Below are the surface energy and mean nearest-neighbour distance of 9 films with (001) faces that contain arsenic. All values were calculated with PET-OMat-S using UPET.

| crystal | crystal structure | film | surface energy (J/m²) | mean nearest-neighbour distance (Å) |
|---|---|---|---|---|
| Ni2AsPS2(001) | P2_1 | 11.3 Å | 0.416 | 2.241 |
| NiAs2(001) | Pnnm | 5.4 Å | 0.973 | 2.285 |
| NiAsSe(001) | P2_13 | 5.9 Å | 0.436 | 2.353 |
| Ga2AsP(001) | C2/m | 13.6 Å | 0.852 | 2.390 |
| LiCoAs(001) | P4/nmm | 18.2 Å | 0.285 | 2.460 |
| Li2MnCoAs2(001) | P-4m2 | 12.5 Å | 0.286 | 2.495 |
| AlAs(001) | rock salt | 13.1 Å | 0.371 | 2.578 |
| Cu2As(001) | P4/nmm | 5.9 Å | 0.628 | 2.585 |
| Sc2AlAs3(001) | Immm | 5.7 Å | 1.194 | 2.646 |

The mean nearest-neighbour distance and the surface energy don't seem to be connected in any clear way here. Of the crystals in the table, Sc2AlAs3(001) has the largest mean nearest-neighbour distance, at 2.646 Å, and Ni2AsPS2(001) the smallest, at 2.241 Å.